### A survey of crystals that contain copper: computed volume per atom and density

For 12 crystals that contain copper, the volume per atom and density listed in the table are results of calculations carried out with VASP 6.6.1 at the revTPSS level.

| crystal | structure | volume per atom (Å³) | density (g/cm³) |
|---|---|---|---|
| Cu3Pt | Cu3Au type | 12.3 | 12.98 |
| Co2Cu4PdPt | P4mm | 12.1 | 11.57 |
| InCu7 | Fm-3m | 12.5 | 9.28 |
| TaAl6Cu2Mo2 | Cm | 14.6 | 6.83 |
| Cu2O | Pn-3m | 13.0 | 6.09 |
| CuSe | P6_3/mmc | 19.7 | 6.00 |
| NiCu2PbS4 | I-4 | 19.7 | 5.51 |
| TaCu3S4 | P-43m | 20.6 | 5.04 |
| Cu3AsS4 | P-43m | 17.4 | 4.70 |
| CuScO2 | P6_3/mmc | 12.9 | 4.51 |
| NbCu3S4 | P-43m | 20.5 | 4.17 |
| VCu3S4 | P-43m | 19.3 | 3.97 |

Taken together, the entries show the density falling as the volume per atom grows in most cases, so that a larger volume per atom mostly goes with a lower density. One pair that goes against it is CuSe and CuScO2. Although CuSe has the larger volume per atom, 19.7 Å³ compared with 12.9 Å³, its density of 6.00 g/cm³ is higher than the 4.51 g/cm³ of CuScO2. That CuSe is denser than CuScO2 even though its volume per atom is larger is due to the mass of its atoms, which averages 71.26 u against 35.12 u for CuScO2. A further exception is found in TaCu3S4 and VCu3S4: TaCu3S4 has the larger volume per atom (20.6 Å³ against 19.3 Å³), yet its density of 5.04 g/cm³ is higher than the 3.97 g/cm³ of VCu3S4. Although TaCu3S4 has the larger volume per atom, it is the denser of the two, because its atoms are heavier on average, at 62.48 u against 46.23 u for VCu3S4. Although the volumes per atom of Cu3Pt (12.3 Å³) and InCu7 (12.5 Å³) are almost equal, their densities differ markedly, at 12.98 g/cm³ and 9.28 g/cm³.